Calculated product of resistivity and mean free path and formation energy for crystals of two elements

The following table holds calculated values of the product of resistivity and mean free path and formation energy for 11 crystals of two elements. The calculations were done with optB88-vdW in VASP 6.6.1.

```
crystal            resistivity × mean free path (×10⁻¹⁶ Ω m²)  formation energy (eV/atom)
TiC (rock salt)                                         24.19                     -0.9759
TiAl (P4/mmm)                                            8.89                     -0.4197
Cu2Ir (CdI2 type)                                        7.90                      0.0590
Cu2Rh (CdI2 type)                                        7.16                      0.0385
WMo (CsCl type)                                          6.97                     -0.0139
TaMo (CsCl type)                                         6.77                     -0.1897
NbMo (CsCl type)                                         6.31                     -0.1324
NbIr (P4/mmm)                                            5.83                     -0.5716
NbRh (P4/mmm)                                            5.77                     -0.4364
ZrMo (CsCl type)                                         4.01                      0.0379
TiMo (CsCl type)                                         3.73                     -0.0680
```

Of all crystals listed, TiC has the largest product of resistivity and mean free path, at 24.19 ×10⁻¹⁶ Ω m², and TiMo the smallest, at 3.73 ×10⁻¹⁶ Ω m². No clear relation between the product of resistivity and mean free path and the formation energy can be seen in this table.